### Calculated degree of spin polarisation near the Fermi level, lattice parameter a and maximum atomic spin moment for crystals of the Cu3Au type

For this comparison I took 10 crystals of the Cu3Au type and calculated their degree of spin polarisation near the Fermi level, lattice parameter a and maximum atomic spin moment with AM05, using VASP.

| crystal | degree of spin polarisation (%) | a (Å) | max. spin moment of an atom (μB) |
|---|---|---|---|
| FeNi3 | 58.70 | 3.4827 | 2.82 |
| MnNi3 | 12.60 | 3.4999 | 3.03 |
| GaNi3 | 38.75 | 3.5245 | 0.26 |
| TiCo3 | 36.51 | 3.5405 | 0.87 |
| Mn3Ge | 62.78 | 3.5897 | 1.65 |
| Ni3Pt | 63.74 | 3.5930 | 0.67 |
| Co3Pt | 63.53 | 3.5984 | 1.73 |
| NiPt3 | 43.49 | 3.8146 | 0.70 |
| MnPt3 | 29.57 | 3.8630 | 3.66 |
| Ti3Mn | 0.34 | 3.9295 | 2.19 |

The degree of spin polarisation near the Fermi level tells me little about the lattice parameter a here. The two do not seem to be related in any clear way. The largest lattice parameter a in the table belongs to Ti3Mn, at 3.9295 Å, and the smallest to FeNi3, at 3.4827 Å.